Bulk modulus and mean nearest-neighbour distance across crystals that contain mercury

For 8 crystals that contain mercury, I give the bulk modulus and mean nearest-neighbour distance below. These are calculated values, obtained with PBEsol as implemented in VASP.

| crystal | structure | bulk modulus (GPa) | mean nearest-neighbour distance (Å) |
|---|---|---|---|
| Hg4TeS3 | P-43m | 54 | 2.5988 |
| AlAgHg2Te4 | I-42m | 46 | 2.6986 |
| Hg5TeSe4 | I-4m2 | 49 | 2.6826 |
| MgHgSe2 | P-6m2 | 53 | 2.6341 |
| Hg6Se5S | P3m1 | 52 | 2.6320 |
| CdHg2Te3 | P3m1 | 42 | 2.8167 |
| Cd2Hg3Te3Se2 | Imm2 | 45 | 2.7260 |
| GaAgHg2Se4 | I-42m | 56 | 2.5100 |

GaAgHg2Se4 has the highest bulk modulus here (56 GPa), while CdHg2Te3 has the lowest (42 GPa). As a rule, the mean nearest-neighbour distance is smaller where the bulk modulus is higher, with some exceptions. I note an exception in MgHgSe2 and Hg6Se5S. The bulk modulus is 53 GPa for MgHgSe2 and 52 GPa for Hg6Se5S, and the mean nearest-neighbour distance is 2.6341 Å and 2.6320 Å, so the mean nearest-neighbour distance of MgHgSe2 is larger. For the 5 entries that contain tellurium, the mean bulk modulus comes to 47 GPa. For the others it is 54 GPa.